## Sheets that contain oxygen: minimum direct gap and electron affinity

Table below has 9 sheets that contain oxygen. Columns: minimum direct gap and electron affinity. All values calculated with HSE06@PBE in GPAW 26.7.0. Relaxation was done separately, with r2SCAN.

| crystal | form | minimum direct gap (eV) | electron affinity (eV) |
|---|---|---|---|
| BiOF | single layer | 5.346 | 2.763 |
| SnPHO3 | single layer | 5.340 | 1.638 |
| ZrMo2O8 | single layer | 5.171 | 4.888 |
| SnO2 | single layer | 4.948 | 5.255 |
| CdMoTeO6 | single layer | 4.838 | 4.223 |
| BiClO | single layer | 4.665 | 4.413 |
| BiBrO | single layer | 3.968 | 4.582 |
| WO2 | single layer | 2.708 | 4.472 |
| Tl2O | parallel, Tl over O | 1.264 | 3.995 |

The electron affinity of SnO2 is the largest here, 5.255 eV. That of SnPHO3 is the smallest, 1.638 eV. In this table, electron affinity does not track minimum direct gap in any visible way.